A table of crystals of space group R3m: elastic constant C33, density and bulk modulus

For each of 16 crystals of space group R3m, the table gives the elastic constant C33, density and bulk modulus, computed with PBEsol using the VASP code.

```
crystal,C33 (GPa),density (g/cm³),bulk modulus (GPa)
B2PN,614.39,3.2,222
AlBN2,673.39,3.3,253
Al3InAs4,131.11,4.3,67
ZnAlSbSe,107.33,4.7,55
Zn3CdHgS5,130.97,5.2,69
ZnSe,123.64,5.3,66
MgZnCd3Te5,70.79,5.4,42
Cd5Te2SeS2,80.57,5.5,49
GeSnSeS,58.31,5.5,49
Al2NiCu,258.65,5.6,125
ZnTe,98.22,5.7,51
VInC2,248.08,5.8,148
Ge4Te3S,52.58,5.8,45
Li4CuAuSb2,136.91,6.8,60
CdPb3Te2Se2,71.32,8.2,52
HfTiPb2O6,217.26,9.3,144
```

AlBN2 has the highest elastic constant C33 in the table, 673.39 GPa, and Ge4Te3S the lowest elastic constant C33, 52.58 GPa. As a loose trend, the bulk modulus is higher in those crystals whose elastic constant C33 is higher. One pair that breaks the pattern is Li4CuAuSb2 and Zn3CdHgS5. Although Li4CuAuSb2 has a higher elastic constant C33 (136.91 GPa, compared with 130.97 GPa for Zn3CdHgS5), its bulk modulus is lower (60 GPa, compared with 69 GPa). If the table is split in two, the 5 crystals that contain tellurium average 74.70 GPa in elastic constant C33, while the remaining ones average 245.46 GPa.